We calculated the density and volume per atom of 9 crystals that contain tungsten with PBE, using the unnamed plane-wave code, and list them in the following table. The mean atomic mass is not a calculated result but follows from the chemical formula.

```
crystal          density (g/cm³)  mean atomic mass (u)  volume per atom (Å³)
WMoGe4 (Pmc2_1)              9.8                  95.1                  16.1
MgW (R-3m)                  10.0                 104.1                  17.3
Nb2W (P6_3/mmc)             11.3                 123.2                  18.1
Cr2W (P6/mmm)               11.7                  95.9                  13.6
W3SiGe (P4/mmm)             12.7                 130.4                  17.0
AuW2N3 (P3m1)               14.0                 101.1                  12.0
HfW (WC type)               15.9                 181.2                  18.9
W3C (P4/mmm)                16.7                 140.9                  14.0
W3B (Pm-3n)                 16.8                 140.6                  13.9
```

A higher mean atomic mass mostly goes with a higher density, though not in every case. The trend does not hold for MgW and Cr2W, among others: MgW has the higher mean atomic mass of the two (104.1 u against 95.9 u) but a lower density (10.0 g/cm³ against 11.7 g/cm³). The atoms in MgW take up more room than those in Cr2W, at 17.3 Å³ per atom against 13.6 Å³. That is why MgW is the less dense crystal despite its heavier atoms. W3B has the highest density (16.8 g/cm³) and WMoGe4 the lowest density (9.8 g/cm³).